### Crystals that contain boron: formation energies

We run PBE calculations in VASP on 7 crystals that contain boron and collect their formation energies in the table below. We don't compute the mean atomic mass. It follows directly from the chemical formula.

| crystal | mean atomic mass (u) | formation energy (eV/atom) |
|---|---|---|
| V2IrB2 (Pnnm) | 63 | −0.697 |
| Ca4Si6BC (R3) | 29 | −0.198 |
| AlB4Sb5 (R3m) | 68 | 0.383 |
| B3SbAs2 (Cm) | 51 | 0.162 |
| Er2Mn3B6 (Cmmm) | 51 | −0.488 |
| SmCo4B4 (P4_2/n) | 48 | −0.489 |
| AuBO2 (R-3m) | 60 | −0.517 |

We find no clear link between mean atomic mass and formation energy across this table. The formation energy runs from −0.697 eV/atom for V2IrB2 up to 0.383 eV/atom for AlB4Sb5.